Listed below are the net spin moment per atom and volume per atom of 10 crystals that contain selenium, each of them calculated at the rVV10 level with the unnamed code.

| crystal | structure | net moment per atom (μB) | volume per atom (Å³) |
|---|---|---|---|
| HfMoTe2Se2 | P2/m | 0.1 | 25.9 |
| VSnSe4 | P2/m | 0.0 | 24.2 |
| VCrP2Se8 | C2 | 0.4 | 24.2 |
| ReWTe2Se2 | P3m1 | 0.1 | 24.0 |
| Mn2Ge2TeSe2S | Pm | 1.2 | 23.1 |
| V2TeSe2S | P3m1 | 0.3 | 21.6 |
| ReMoSe3S | P3m1 | 0.0 | 20.3 |
| Ti2MnSe2S4 | P3m1 | 0.3 | 20.1 |
| Ti2CrSe2S4 | P3m1 | 0.2 | 19.9 |
| FeSe | Cmme | 0.0 | 19.4 |

The net spin moment per atom offers little guidance as to the volume per atom here, since the two show no clear connection across the table. The largest volume per atom in the table is found for HfMoTe2Se2, namely 25.9 Å³, and the smallest for FeSe, namely 19.4 Å³. The 5 crystals that contain sulfur have a mean volume per atom of 21.0 Å³, while the remaining ones have a mean of 23.5 Å³.